Listed are 18 crystals that contain lead with their Poisson's ratio, formation energy and shear modulus, each calculated with PET-OMAD-S in UPET.

```
crystal      structure  Poisson's ratio  formation energy (eV/atom)  shear modulus (GPa)
CaPbSe2         P4/mmm           0.2693                     -1.2791                26.07
SrPb3Se4         Pm-3m           0.2906                     -0.9255                22.90
Si5PbN8             Pm           0.2631                     -0.7434                93.09
Pb4TeSe3         Pm-3m           0.3014                     -0.4663                21.16
Sr2Hf2Pb2As         Cc           0.2933                     -0.4487                22.56
GePb4TeSe4         R3m           0.2933                     -0.4310                22.09
GeSn4PbSe6        C2/m           0.2925                     -0.4152                25.77
Ti3PbB           Pm-3m           0.2647                     -0.4068                68.93
Pb4Te3Se         Pm-3m           0.3015                     -0.3911                20.59
SrCa3Pb12        Im-3m           0.3307                     -0.3745                14.96
SnPb4Te5        I4/mmm           0.2872                     -0.3551                20.52
Ge4PbTe2Se3        R3m           0.3654                     -0.2220                11.54
Hg4PbSe2S3        I4mm           0.3441                     -0.1397                21.59
Si2Ge4SnPb         I-4           0.2914                      0.1041                28.46
Si5Pb             P2/m           0.2859                      0.1934                35.49
Si5Sn2Pb          Cmm2           0.3074                      0.2135                26.93
IrPb              R-3m           0.4203                      0.6053                23.75
GeSn2Pb4C         P3m1           0.4035                      0.6239                 7.91
```

As a tendency, crystals whose Poisson's ratio is higher have a lower shear modulus. The tendency does not hold for Si5Sn2Pb and SnPb4Te5: the Poisson's ratio of Si5Sn2Pb is higher (0.3074 against 0.2872), but its shear modulus, 26.93 GPa, is higher than that of SnPb4Te5, 20.52 GPa.